The table below contains 13 crystals of two elements. For each of them it gives the mean nearest-neighbour distance, linear thermal expansion coefficient at 300 K and Debye temperature, which were calculated with r2SCAN using VASP.

<table>
<tr><th>crystal</th><th>structure</th><th>mean nearest-neighbour distance (Å)</th><th>linear thermal expansion at 300 K (×10⁻⁶/K)</th><th>elastic Debye temperature (K)</th></tr>
<tr><td>AlN</td><td>R3m</td><td>1.889</td><td>2.9</td><td>969</td></tr>
<tr><td>MoC</td><td>WC type</td><td>2.196</td><td>3.9</td><td>816</td></tr>
<tr><td>ZrO2</td><td>P2_1/c</td><td>2.089</td><td>5.7</td><td>583</td></tr>
<tr><td>AlN</td><td>rock salt</td><td>2.017</td><td>6.4</td><td>1244</td></tr>
<tr><td>V2Al</td><td>I4/mmm</td><td>2.566</td><td>6.6</td><td>600</td></tr>
<tr><td>CoSi</td><td>C2/m</td><td>2.305</td><td>8.7</td><td>620</td></tr>
<tr><td>TiSe</td><td>WC type</td><td>2.601</td><td>9.7</td><td>479</td></tr>
<tr><td>MgO</td><td>rock salt</td><td>2.098</td><td>9.9</td><td>966</td></tr>
<tr><td>MnSi</td><td>CsCl type</td><td>2.396</td><td>10.2</td><td>673</td></tr>
<tr><td>SiSe2</td><td>I-42d</td><td>2.289</td><td>10.3</td><td>233</td></tr>
<tr><td>Ga2Pd</td><td>antifluorite</td><td>2.564</td><td>12.6</td><td>189</td></tr>
<tr><td>Mg2Ge</td><td>antifluorite</td><td>2.752</td><td>14.3</td><td>472</td></tr>
<tr><td>CaF2</td><td>Pnma</td><td>2.318</td><td>18.5</td><td>465</td></tr>
</table>

The linear thermal expansion coefficient at 300 K ranges from 2.9 ×10⁻⁶/K for AlN (R3m) to 18.5 ×10⁻⁶/K for CaF2. Looking at the Debye temperature and the linear thermal expansion coefficient at 300 K side by side, one tends to fall as the other rises. Not every pair follows the trend. MgO, whose Debye temperature is higher than that of ZrO2 (966 K versus 583 K), has a linear thermal expansion coefficient at 300 K of 9.9 ×10⁻⁶/K, which is larger than the 5.7 ×10⁻⁶/K found for ZrO2. For the 3 crystals in the table that contain aluminium, the linear thermal expansion coefficient at 300 K averages 5.3 ×10⁻⁶/K, while the remaining crystals average 10.4 ×10⁻⁶/K.